Listed here are the static permittivity and birefringence of 19 crystals of three elements, as obtained from LDA calculations run in VASP.

```
crystal,structure,static relative permittivity,"birefringence, extraordinary less ordinary index"
TiSnO4,I4_1md,55,0.16
CaTiO3,P4mm,52,-0.12
ZrHfO4,P-4m2,42,-0.10
TiPtSn,half-Heusler,25,0.00
SnSiO4,I4_1md,23,0.08
LaLuO3,P3m1,20,-0.03
NaLaO2,R-3m,19,-0.26
MgTiO3,R-3,18,-0.30
LuYO3,P3m1,18,-0.03
AgBiF4,R-3m,16,0.07
SiSn3C4,P-43m,13,0.00
Mg3ZnO4,P4/mmm,12,-0.03
SrCaS2,R-3m,11,0.01
AgPN2,I-42d,11,-0.07
Si7GeC8,P3m1,10,0.04
Rb2TeBr6,Fm-3m,10,0.00
CsCaH3,cubic perovskite,10,0.00
BaHI,P4/nmm,9,0.01
CsAsF6,R-3,4,0.01
```

In this table, the static permittivity and the birefringence show no clear relation. The mean birefringence is 0.06 for the 4 crystals that contain tin and -0.05 for all others. No crystal in the table exceeds the birefringence of TiSnO4, which is 0.16, and none falls below that of MgTiO3, which is -0.30.